The table below lists the effective electron mass and band gap of 11 crystals of four elements, all calculated with PBEsol in VASP 6.6.1.

| crystal | electron mass (mₑ) | band gap (eV) |
|---|---|---|
| Li2TiTeO6 (R3) | 0.962 | 2.37 |
| Sr2HfSiO6 (Fm-3m) | 0.666 | 4.29 |
| KLaTi2O6 (Pmm2) | 0.595 | 1.82 |
| MgZnCd2S4 (I-4) | 0.173 | 1.76 |
| NaGa2TlTe4 (I422) | 0.175 | 0.78 |
| YSc2GaN4 (P1) | 0.313 | 0.65 |
| Mg4ZrSiO8 (C2/m) | 0.482 | 3.11 |
| Mg2Cd2SeS3 (P3m1) | 0.180 | 1.74 |
| Zn2Cd2TeSe3 (R3m) | 0.063 | 0.42 |
| LiInSn2O6 (R3) | 0.249 | 1.91 |
| CsKMnH6 (F-43m) | 2.959 | 2.33 |

There is a rough trend. A larger effective electron mass usually comes with a larger band gap. Compare YSc2GaN4 and MgZnCd2S4: YSc2GaN4 has an effective electron mass of 0.313 mₑ and MgZnCd2S4 one of 0.173 mₑ, so YSc2GaN4 has the larger effective electron mass. Its band gap is smaller, though: 0.65 eV for YSc2GaN4, 1.76 eV for MgZnCd2S4. The largest effective electron mass belongs to CsKMnH6 (2.959 mₑ), the smallest to Zn2Cd2TeSe3 (0.063 mₑ).

With PBEsol, calculated band gaps are typically on the small side compared with measurement.